Calculated volume per atom and formation energy for crystals that contain carbon

The 11 crystals that contain carbon in this table are compared by volume per atom and formation energy. The calculations used PBE and were run in GPAW.

| crystal | structure | volume per atom (Å³) | formation energy (eV/atom) |
|---|---|---|---|
| Ta5MoC6 | P-3m1 | 11.081 | -0.529 |
| HfTiC2 | P4/nmm | 11.523 | -0.878 |
| Hf4W2C3N3 | Pm | 11.551 | -0.901 |
| NbVCN | P-6m2 | 11.699 | -0.687 |
| ZrAlC2 | P4/mmm | 11.747 | -0.025 |
| MgTiOs2C4 | P4mm | 11.931 | 0.442 |
| Si5Ge2PbC4 | Pmm2 | 14.980 | 0.437 |
| HfC | zinc blende | 16.149 | -0.333 |
| TiSiSnC | P3m1 | 18.208 | 0.567 |
| GeSn3C2 | C222_1 | 20.128 | 0.680 |
| Na6TeC | P-6m2 | 25.905 | 0.177 |

GeSn3C2 has the highest formation energy in the table (0.680 eV/atom). The lowest formation energy is found for Hf4W2C3N3 (-0.901 eV/atom). With some exceptions, the crystals with larger volumes per atom are also those with higher formation energies. Hf4W2C3N3 and Ta5MoC6 run against this tendency. Although the volume per atom of Hf4W2C3N3 is larger, 11.551 Å³ as against 11.081 Å³, its formation energy (-0.901 eV/atom) is lower than that of Ta5MoC6 (-0.529 eV/atom). The tendency is also broken by HfC and MgTiOs2C4. Although the volume per atom of HfC is larger, at 16.149 Å³ against 11.931 Å³, its formation energy of -0.333 eV/atom is lower than the 0.442 eV/atom of MgTiOs2C4. Hf4W2C3N3 and ZrAlC2 have nearly the same volume per atom (11.551 Å³ and 11.747 Å³) but clearly different formation energies (-0.901 eV/atom and -0.025 eV/atom).